# Table of mean nearest-neighbour distance and estimated Vickers hardness for crystals of space group Imm2

For 14 crystals of space group Imm2, the mean nearest-neighbour distance and estimated Vickers hardness were calculated with PET-OMAD-S in UPET and are given below.

```
crystal	mean nearest-neighbour distance (Å)	estimated Vickers hardness (GPa)
SiSn8C	2.60	2.5
In3SbAsP	2.64	3.4
In5SbAs4	2.65	3.5
SiGe3Sn2	2.52	4.3
Ga2In3As4P	2.53	4.4
AlGaInAs3	2.49	4.6
Al3SbAsP	2.46	4.9
Si2Ge3Sn	2.43	5.2
Al3SbAs2	2.49	5.2
Al5SbAs4	2.48	5.2
Ga5SbAs4	2.47	5.5
Al3As2P	2.40	5.7
AlIn6BP6N2	2.16	5.9
Si3GeC2	1.98	16.1
```

Si3GeC2 has the highest estimated Vickers hardness in the table (16.1 GPa), and SiSn8C has the lowest estimated Vickers hardness (2.5 GPa). Crystals with a higher estimated Vickers hardness tend to have a smaller mean nearest-neighbour distance.

Compare In5SbAs4 and SiSn8C: estimated Vickers hardness 3.5 GPa and 2.5 GPa, mean nearest-neighbour distance 2.65 Å and 2.60 Å. Despite the higher estimated Vickers hardness, In5SbAs4 has the larger mean nearest-neighbour distance. In the series Al5SbAs4 5.2 GPa, Ga5SbAs4 5.5 GPa, In5SbAs4 3.5 GPa, one element moves down its group, but the estimated Vickers hardness does not change in one direction throughout.